Mean nearest-neighbour distance and minimum optical phonon frequency across crystals that contain vanadium

I ran SevenNet-0 calculations in SevenNet 0.13.0 on 11 crystals that contain vanadium, and the table below collects their mean nearest-neighbour distance and minimum optical phonon frequency.

```
crystal,structure,mean nearest-neighbour distance (Å),min. optical phonon at Γ (cm⁻¹)
Nb2VPO10,Pm,1.7696,-297
YV2GaO8,I-4,1.8316,-79
Ti2NbVO8,Pmmm,1.9846,-161
Ca2VRhO6,P4/mmm,2.0753,-142
Ta3VMo2C6,Pm,2.1571,-37
ZrHfVN3,P3m1,2.1805,44
KNa2VF6,Fm-3m,2.2482,-137
VCo2Ge,Heusler,2.5024,-91
V3Fe,Fm-3m,2.5252,75
Ta3V7Ge6,P-62m,2.5333,63
V3Mo,Fm-3m,2.6311,131
```

Of all entries, V3Mo shows the highest minimum optical phonon frequency, 131 cm⁻¹. At the other end is Nb2VPO10, with -297 cm⁻¹. As a rule, the minimum optical phonon frequency is higher where the mean nearest-neighbour distance is larger, with some exceptions. Ca2VRhO6 and YV2GaO8 do not fit the tendency. With 2.0753 Å against 1.8316 Å, Ca2VRhO6 has the larger mean nearest-neighbour distance, while its minimum optical phonon frequency of -142 cm⁻¹ is lower than the -79 cm⁻¹ of YV2GaO8. Mean minimum optical phonon frequency: -170 cm⁻¹ for the 4 crystals that contain oxygen, 7 cm⁻¹ for all others.

In the phonon table, a negative frequency marks an imaginary mode. Where one appears, the structure is not stable in this form.